Crystals that contain bismuth: bulk modulus and Poisson's ratio

For 11 crystals that contain bismuth, the table gives the bulk modulus and Poisson's ratio as PBE calculations in Quantum ESPRESSO 7.5 yield them. The mean atomic mass in the table follows from the formula and not from the calculations.

| crystal | bulk modulus (GPa) | Poisson's ratio | mean atomic mass (u) |
|---|---|---|---|
| La2AlBiO6 (R-3) | 118 | 0.3357 | 61.0 |
| Na3Bi (Fm-3m) | 19 | 0.2932 | 69.5 |
| Zr4Co4BiSb3 (P-43m) | 133 | 0.2631 | 97.9 |
| Sr6BiSbN2 (Fm-3m) | 44 | 0.1703 | 88.4 |
| AgBiO2 (Pmc2_1) | 45 | 0.3723 | 87.2 |
| BaMg2Bi2 (P-3m1) | 32 | 0.2327 | 120.8 |
| BiF3 (ReO3 type) | 63 | 0.3409 | 66.5 |
| NaLaBiI (P4/mmm) | 31 | 0.2721 | 124.4 |
| Cs2NaBiF6 (Fm-3m) | 29 | 0.2787 | 61.2 |
| ScAl2BiO6 (R3) | 154 | 0.2601 | 40.4 |
| Zr4Co4Bi3Sb (P-43m) | 125 | 0.2719 | 112.4 |

We find no clear connection between the bulk modulus and the mean atomic mass among these crystals. Of all entries, ScAl2BiO6 shows the highest bulk modulus (154 GPa), while Na3Bi shows the lowest (19 GPa).